Calculated change in volume per atom and distance to the site's neighbours for point defects in crystals that contain platinum

For 20 point defects in crystals that contain platinum, I calculated the change in volume per atom and distance to the site's neighbours with PET-MAD-S 1.6 in UPET, and the results are in the table below.

| crystal | crystal structure | defect | change in volume (%) | mean distance to neighbours (Å) |
|---|---|---|---|---|
| CoPtO2 | R-3m | Se-doped, cell of 28 atoms | 3.835 | 2.0286 |
| Ni3PtSi8 | P4/mmm | Cu-doped, cell of 24 atoms | 2.264 | 2.4107 |
| Cu3Pt | Cu3Au type | Ni-doped, cell of 32 atoms | -1.293 | 2.5495 |
| NiPt3Si4 | P2_1/m | 12.5% Cu | -0.993 | 2.5647 |
| CoPtSi2 | Pmn2_1 | Pd-doped, cell of 32 atoms | -0.182 | 2.5772 |
| Ni4Pt3SiGe3 | P3m1 | 16.7% Sb | 3.342 | 2.6277 |
| PtIrSiGe | Pm | 25% Al | 0.642 | 2.6460 |
| Ti2TaNi6Pt3 | Pmm2 | 16.7% Cu | 1.160 | 2.6639 |
| PtSi | Pnma | 6.25% Ag | 0.587 | 2.7167 |
| Cu4Ag3Pt | Pmm2 | 6.25% Pd | 0.925 | 2.7179 |
| PdPt | R-3m | Li-doped, cell of 32 atoms | -0.592 | 2.7388 |
| AlPt3 | P4/mbm | 25% Sn | 2.600 | 2.7421 |
| PtMo3 | Pm-3n | 25% Au | 0.535 | 2.8064 |
| Pt7Ir | Cmmm | Ag-doped, cell of 32 atoms | 0.748 | 2.8109 |
| NiPtSi2 | P4mm | 12.5% Pb | 3.802 | 2.8139 |
| Al7AgPt5Ru2 | Cm | Si-doped, cell of 45 atoms | -0.470 | 2.8258 |
| Pt2Bi3 | P6_3/mmc | 4.17% Pb | -0.135 | 2.8861 |
| YPtBi | R3m | 25% Zn, −1.5% biaxial strain in the (111) plane | 1.813 | 2.9220 |
| LiPt2 | cubic Laves | 12.5% Bi | 1.968 | 3.1718 |
| BaPtSi3 | I4mm | Rb-doped, cell of 25 atoms | -0.242 | 3.3727 |

No clear link shows up between the distance to the site's neighbours and the change in volume per atom in this set.